### A table of formation energy and mean nearest-neighbour distance for crystals of space group Imm2

For this exercise we took 12 crystals of space group Imm2 and calculated their formation energy and mean nearest-neighbour distance with PET-OMat-S+D3(BJ), using UPET 0.3.1. The results are in the table.

\begin{tabular}{lrr}
\hline
crystal & formation energy (eV/atom) & mean nearest-neighbour distance (Å) \\
\hline
YScGaN3 & -1.311 & 2.199 \\
B3Sb2As & 0.269 & 2.132 \\
AlIn2AsP2 & -0.291 & 2.436 \\
LuScAlN3 & -1.735 & 2.143 \\
Al2InSbAs2 & -0.206 & 2.523 \\
Cd4HgTe5 & -0.297 & 2.827 \\
CuSi2P3 & -0.212 & 2.224 \\
CsRbSiI5Br & -1.183 & 2.910 \\
Al2BAs3 & -0.159 & 2.214 \\
Cd4HgTe3Se2 & -0.357 & 2.744 \\
Hg5TeSeS3 & -0.152 & 2.621 \\
W2TeS3 & -0.715 & 2.459 \\
\hline
\end{tabular}

Sorting the crystals by formation energy did not put the mean nearest-neighbour distance in any clear order. The mean nearest-neighbour distance was largest for CsRbSiI5Br at 2.910 Å and smallest for B3Sb2As at 2.132 Å.